Table: ionisation energy and band gap, films that contain nitrogen

For each of 17 films that contain nitrogen, the ionisation energy and band gap were calculated with HSE06@PBE, using GPAW 26.7.0, and are entered in the table. Before these runs the structures were relaxed with a different method, PBEsol.

| crystal | crystal structure | film | ionisation energy (eV) | band gap (eV) |
|---|---|---|---|---|
| SiGeN2O(010) | Cc | 8.5 Å | 7.5 | 3.77 |
| AlIn2N3(010) | Imm2 | 20.3 Å | 5.9 | 1.55 |
| Al5GaN6(10-10) | P31m | 9.4 Å | 6.8 | 4.11 |
| MgGeN2(100) | Pna2_1 | 13.7 Å | 5.8 | 2.71 |
| NaN3(100) | C2/m | 17.7 Å | 6.3 | 5.37 |
| NaSnN(11-20) | P6_3mc | 5.0 Å | 3.4 | 1.37 |
| Ca2NCl(11-20) | R-3m | 9.0 Å | 3.6 | 2.00 |
| KCSN(010) | Pbcm | 9.9 Å | 6.7 | 5.34 |
| GaN(110) | – | 10 Å, Ga at the surface | 6.6 | 2.77 |
| Si6Sb2N4O3(010) | – | 8 Å, Sb at the surface | 4.5 | 2.18 |
| YN(001) | rock salt | 7.3 Å | 3.9 | 1.44 |
| AlGaPN(010) | Cm | 3.5 Å | 6.4 | 3.63 |
| HfNF(110) | half-Heusler | 5.4 Å | 5.7 | 4.03 |
| MgSiN2(110) | – | 10 Å, Mg at the surface | 6.2 | 3.95 |
| NbNO(010) | P2_1/c | 10.0 Å | 3.8 | 1.93 |
| Li3N(10-10) | P6/mmm | 15.6 Å | 3.6 | 1.87 |
| AlN(110) | zinc blende | 10.8 Å | 6.5 | 3.88 |

Most crystals with a higher ionisation energy have a larger band gap too, but the trend is not strict. SiGeN2O(010) goes against this: its ionisation energy is higher than that of NaN3(100) (7.5 eV against 6.3 eV), yet its band gap of 3.77 eV is smaller than the 5.37 eV of NaN3(100). The same happens with GaN(110) against HfNF(110). GaN(110) shows the higher ionisation energy, 6.6 eV to 5.7 eV, while its band gap of 2.77 eV is smaller than the 4.03 eV of HfNF(110). The highest ionisation energy in the table is that of SiGeN2O(010) (7.5 eV), the lowest that of NaSnN(11-20) (3.4 eV). Split by whether they contain gallium: 3 crystals do, with a mean ionisation energy of 6.6 eV, and the rest average 5.2 eV.